Computed mean nearest-neighbour distance and surface energy of selected films with (11-20) faces

Calculations with r2SCAN+SOC in the unnamed code were carried out for 11 films with (11-20) faces, and the resulting mean nearest-neighbour distance and surface energy are collected below.

| crystal | crystal structure | film | mean nearest-neighbour distance (Å) | surface energy (J/m²) |
|---|---|---|---|---|
| AgPtBi2(11-20) | P-3m1 | 8.9 Å | 2.781 | 0.6 |
| SrAlGe(11-20) | P-6m2 | 8.6 Å | 2.761 | 0.9 |
| BaAgP(11-20) | P6_3/mmc | 11.1 Å | 2.754 | 0.8 |
| BaPdAs(11-20) | P-6m2 | 10.8 Å | 2.750 | 0.9 |
| Mg2PtSn(11-20) | P6_3/mmc | 11.5 Å | 2.684 | 0.9 |
| Zr2S(11-20) | CdI2 type | 3.5 Å | 2.579 | 1.7 |
| V6Mo(11-20) | R-3 | 5.6 Å | 2.455 | 3.2 |
| MoP(11-20) | WC type | 4.9 Å | 2.397 | 2.3 |
| Ga4BSb2As3(11-20) | R3m | 6.0 Å | 2.391 | 0.7 |
| KYF4(11-20) | R-3m | 6.0 Å | 2.228 | 0.5 |
| Si6GeC(11-20) | R3m | 5.5 Å | 2.163 | 1.3 |

Within this set, the surface energy cannot be inferred from the mean nearest-neighbour distance, as no clear relation between them is seen. MoP(11-20) and Ga4BSb2As3(11-20) have nearly the same mean nearest-neighbour distance (2.397 Å and 2.391 Å) but clearly different values of the surface energy (2.3 J/m² and 0.7 J/m²).